## Crystals of three elements: density and mean nearest-neighbour distance

This report covers 15 crystals of three elements. Their density and mean nearest-neighbour distance were obtained from SevenNet-0 calculations carried out with SevenNet 0.13.0. The mean atomic mass in the table is not a result of the calculations but follows directly from the formula.

\begin{tabular}{lrrrr}
\hline
crystal & structure & mean atomic mass (u) & density (g/cm³) & mean nearest-neighbour distance (Å) \\
\hline
CoNiSi & P3m1 & 49 & 7.49 & 2.324 \\
VCo2Ge & Heusler & 60 & 8.31 & 2.502 \\
GaCu6Sn & P-3m1 & 71 & 8.73 & 2.596 \\
EuPbTe2 & R-3m & 154 & 7.15 & 3.285 \\
HfTaC2 & P-3m1 & 96 & 12.93 & 2.293 \\
Fe3NiB4 & Pmn2\_1 & 34 & 7.04 & 1.944 \\
LaCo2Si & R-3m & 71 & 6.85 & 2.465 \\
Be3AsP & Pmm2 & 27 & 3.20 & 2.181 \\
MgIn2O4 & I4/mmm & 45 & 6.19 & 1.988 \\
SiCO4 & P6\_3 & 17 & 2.41 & 1.426 \\
TaWSi4 & P4/mmm & 80 & 9.26 & 2.635 \\
TiTaW2 & F-43m & 149 & 14.91 & 2.784 \\
YNbO4 & P4/nbm & 41 & 5.39 & 1.990 \\
NaHO & Pbcm & 13 & 2.20 & 1.439 \\
NiPtSi2 & Pmc2\_1 & 77 & 9.38 & 2.350 \\
\hline
\end{tabular}

The largest mean nearest-neighbour distance belongs to EuPbTe2 (3.285 Å), the smallest mean nearest-neighbour distance to SiCO4 (1.426 Å). Crystals with a larger mean nearest-neighbour distance tend to have a higher mean atomic mass as well, though this is not a strict rule. Compare VCo2Ge with HfTaC2. Although VCo2Ge has a larger mean nearest-neighbour distance (2.502 Å versus 2.293 Å), its mean atomic mass is lower (60 u versus 96 u).